Calculated volume per atom, elastic constant C11, elastic constant C44 and Young's modulus for crystals that contain chlorine

For 8 crystals that contain chlorine I calculated the volume per atom, elastic constant C11, elastic constant C44 and Young's modulus with PET-MAD-S 1.6, using UPET. The results are in the table.

```
crystal	volume per atom (Å³)	C11 (GPa)	C44 (GPa)	Young's modulus (GPa)
CsTlCl2 (P-3m1)	37.6	21.81	10.76	17.50
LuYCl6 (Fm-3m)	35.7	99.41	7.67	44.98
Tl2BrCl (R-3m)	35.2	27.13	12.67	15.05
Cs2NaYCl6 (Fm-3m)	31.0	43.06	10.41	31.42
KHCl2 (I4/mcm)	23.5	35.60	7.37	24.76
LaCuNCl (R3m)	22.9	84.42	3.52	32.44
NaAgCl2 (R-3m)	21.9	50.85	13.35	31.08
NaLiBrCl (R3m)	21.3	45.08	17.58	38.95
```

The elastic constant C11 ranges from 21.81 GPa for CsTlCl2 to 99.41 GPa for LuYCl6. As a rule in this table, a higher Young's modulus goes together with a higher elastic constant C11. An exception is CsTlCl2: its Young's modulus is higher than that of Tl2BrCl (17.50 GPa against 15.05 GPa), yet its elastic constant C11 is lower (21.81 GPa against 27.13 GPa).